# Ionisation energy and minimum direct gap across a set of films with (11-20) faces

For this exercise we calculated the ionisation energy and minimum direct gap of 13 films with (11-20) faces with r2SCAN, using GPAW 26.7.0, and collected the results in the table. The crystal structures had been relaxed with PBEsol before these calculations.

| crystal | crystal structure | film | ionisation energy (eV) | minimum direct gap (eV) |
|---|---|---|---|---|
| BaAlSiH(11-20) | P3m1 | 10.8 Å | 3.82 | 0.96 |
| HfSiC2(11-20) | P3m1 | 8.3 Å | 4.07 | 1.38 |
| Al4Ga2Bi3Sb3(11-20) | – | 9 Å, Bi at the surface | 4.52 | 1.26 |
| Ge(11-20) | P6_3/mmc | 10.0 Å, H-capped | 4.64 | 1.54 |
| Al2TeC(11-20) | R3m | 7.2 Å | 4.80 | 1.20 |
| Al2CO(11-20) | R3m | 9.7 Å | 5.01 | 0.48 |
| CdPbTe2(11-20) | R-3m | 4.4 Å | 5.06 | 1.70 |
| Si5Sn(11-20) | P3m1 | 4.0 Å, H-capped | 5.22 | 2.32 |
| GaInP2(11-20) | P3m1 | 8.0 Å | 5.67 | 2.15 |
| LiScS2(11-20) | P-6m2 | 4.3 Å | 5.77 | 2.51 |
| AlGaInP3(11-20) | P3m1 | 4.0 Å | 5.94 | 2.38 |
| AlP(11-20) | wurtzite | 9.7 Å | 6.08 | 2.25 |
| CdS(11-20) | wurtzite | 10.3 Å | 6.32 | 2.19 |

The minimum direct gap is largest for LiScS2(11-20), at 2.51 eV, and smallest for Al2CO(11-20), at 0.48 eV. In most cases, the crystal with the larger minimum direct gap also has the higher ionisation energy. A counterexample is found in HfSiC2(11-20) and Al2CO(11-20): 1.38 eV against 0.48 eV in minimum direct gap, so HfSiC2(11-20) has the larger minimum direct gap, but 4.07 eV against 5.01 eV in ionisation energy, so its ionisation energy is lower. Averaged over the 3 crystals that contain carbon, the minimum direct gap is 1.02 eV. For the remaining crystals the average is 1.93 eV.